The table lists the effective hole mass and volume per atom of 12 crystals of four elements, calculated with optB88-vdW in CP2K 2026.2.

```
crystal	structure	hole mass (mₑ)	volume per atom (Å³)
BaSrTi2O6	P4mm	1.20	12.8
Na2SnPbI6	P4/m	0.20	46.3
SrLi2SnS4	I-42m	0.86	22.5
CsSnI2Cl	P4/mmm	0.07	44.7
CsSnICl2	P4/mmm	0.09	40.2
Al4TeSeS2	P3m1	0.32	25.2
Zn2Cd2SeS3	Cm	0.32	24.0
ZrTiPb2O6	P4mm	0.54	14.1
Zn2SiGeP4	I-4	0.27	20.1
Ge3PbSe2S2	Imm2	0.25	24.7
ZnCd3SeS3	Cm	0.28	25.6
Tl2SnPbI6	P4/m	0.21	46.7
```

No crystal in the table has a volume per atom above that of Tl2SnPbI6, which is 46.7 Å³, and none has one below that of BaSrTi2O6, which is 12.8 Å³. Crystals with a larger volume per atom tend to have a smaller effective hole mass, though not without exception. The trend does not hold for Al4TeSeS2 and Zn2SiGeP4. Although Al4TeSeS2 has the larger volume per atom, 25.2 Å³ compared with 20.1 Å³, its effective hole mass of 0.32 mₑ is larger than that of Zn2SiGeP4, 0.27 mₑ. Another case is ZnCd3SeS3 against Ge3PbSe2S2. With 25.6 Å³, ZnCd3SeS3 has a larger volume per atom than Ge3PbSe2S2, which has 24.7 Å³. Even so, the effective hole mass of ZnCd3SeS3, 0.28 mₑ, is larger than that of Ge3PbSe2S2, 0.25 mₑ. The 4 crystals that contain iodine have a mean volume per atom of 44.5 Å³. For the others, the mean is 21.1 Å³.

Calculations of this kind do not show whether all of these crystals can be made, and some of them exist only on paper.